Crystals of three elements: mean nearest-neighbour distance, band gap and effective hole mass

For 9 crystals of three elements we compute the mean nearest-neighbour distance, band gap and effective hole mass with r2SCAN, using the unnamed code, and collect the results in the table below.

```json
[
  {"crystal": "HfPbO3", "structure": "P4/mbm", "mean nearest-neighbour distance (Å)": 2.20, "band gap (eV)": 2.63, "hole mass (mₑ)": 0.88},
  {"crystal": "ZrHfS4", "structure": "Pc", "mean nearest-neighbour distance (Å)": 2.53, "band gap (eV)": 1.35, "hole mass (mₑ)": 0.42},
  {"crystal": "LaScO3", "structure": "cubic perovskite", "mean nearest-neighbour distance (Å)": 2.19, "band gap (eV)": 3.29, "hole mass (mₑ)": 0.75},
  {"crystal": "La2Hf2O7", "structure": "Fd-3m", "mean nearest-neighbour distance (Å)": 2.16, "band gap (eV)": 4.76, "hole mass (mₑ)": 0.75},
  {"crystal": "ScAgS2", "structure": "P-42_1m", "mean nearest-neighbour distance (Å)": 2.55, "band gap (eV)": 0.96, "hole mass (mₑ)": 0.60},
  {"crystal": "TlGeI3", "structure": "Cmcm", "mean nearest-neighbour distance (Å)": 3.11, "band gap (eV)": 1.87, "hole mass (mₑ)": 0.44},
  {"crystal": "ScAlO3", "structure": "cubic perovskite", "mean nearest-neighbour distance (Å)": 1.95, "band gap (eV)": 1.82, "hole mass (mₑ)": 0.66},
  {"crystal": "AlHO2", "structure": "Pa-3", "mean nearest-neighbour distance (Å)": 1.37, "band gap (eV)": 6.45, "hole mass (mₑ)": 1.14},
  {"crystal": "ScAlO3", "structure": "P6_3/mmc", "mean nearest-neighbour distance (Å)": 1.91, "band gap (eV)": 4.58, "hole mass (mₑ)": 1.12}
]
```

The effective hole mass spans a range from 0.42 mₑ for ZrHfS4 to 1.14 mₑ for AlHO2. The table shows a general tendency for the effective hole mass to rise as the band gap rises.

La2Hf2O7 and HfPbO3 depart from the trend. With a band gap of 4.76 eV, La2Hf2O7 exceeds HfPbO3 (2.63 eV), yet the effective hole mass of La2Hf2O7, 0.75 mₑ, is smaller than that of HfPbO3, 0.88 mₑ. For the 6 crystals that contain oxygen, the effective hole mass averages 0.88 mₑ. The remaining crystals average 0.49 mₑ.